## Comparison of net spin moments per atom across crystals that contain chromium

The values of net spin moments per atom shown here for 9 crystals that contain chromium come from WC calculations carried out in Quantum ESPRESSO. The geometries used here come from an earlier relaxation with PBE. The mean atomic mass is not a calculated result. It follows directly from the chemical formula.

```
crystal            mean atomic mass (u)  net moment per atom (μB)
Cr2F5 (C2/c)                      28.43                       1.0
Cr2Cl5 (C2/c)                     40.18                       1.0
Cr2Br5 (C2/c)                     71.93                       1.0
KCrS2 (R-3m)                      38.80                       0.8
HfCr2AlN4 (P2/m)                  45.69                       0.6
CrInO3 (R3c)                      42.96                       0.6
VCrO4 (I4_1md)                    27.82                       0.5
Rb2CrHgF6 (Fm-3m)                 53.75                       0.2
VCrO3 (R32)                       30.19                       0.0
```

The mean net spin moment per atom is 0.4 μB for the 3 crystals that contain oxygen and 0.8 μB for all the others. There is no clear trend linking the net spin moment per atom to the mean atomic mass in this set.